Using LDA in VASP, gap between filled and empty levels and maximum atomic spin moment were calculated for 13 point defects in crystals that contain magnesium, and the table gives the results. The crystal structures were relaxed beforehand with another method, r2SCAN.

| crystal | crystal structure | defect | gap between filled and empty levels (eV) | max. spin moment of an atom (μB) |
|---|---|---|---|---|
| MgS | P6_3mc | Cu-doped, cell of 32 atoms | 0.00 | 0.37 |
| MgZnCd2S4 | P3m1 | Mn-doped, cell of 32 atoms | 1.08 | 4.19 |
| KNaMg2F6 | P4/mmm | 16.7% O | 0.00 | 0.72 |
| MgSiO3 | C2/c | Sb-doped, cell of 60 atoms | 0.31 | 0.22 |
| MgH2 | rutile | H vacancy, cell of 47 atoms | 0.07 | 0.03 |
| MgSc2GeO6 | P2_1/c | P-doped, cell of 40 atoms | 0.49 | 0.31 |
| La2MgCoO6 | R-3 | Ir-doped, cell of 40 atoms | 0.00 | 1.09 |
| MgTiO3 | – | Ti-on-Mg antisite, sheet, cell of 30 atoms | 0.00 | 0.82 |
| MgCd3O4 | Amm2 | Ag-doped, cell of 32 atoms | 0.04 | 0.29 |
| MgSe | wurtzite | Bi-doped, cell of 72 atoms | 0.00 | 0.42 |
| MgTe | wurtzite | Ti-doped, cell of 48 atoms | 0.40 | 1.51 |
| La2MgGeO6 | R-3 | Sb-doped, cell of 70 atoms | 0.11 | 0.27 |
| Mg2SiO4 | Cmc2_1 | B-doped, cell of 42 atoms | 0.55 | 0.46 |

The gap between filled and empty levels does not follow the maximum atomic spin moment in any clear way across these crystals.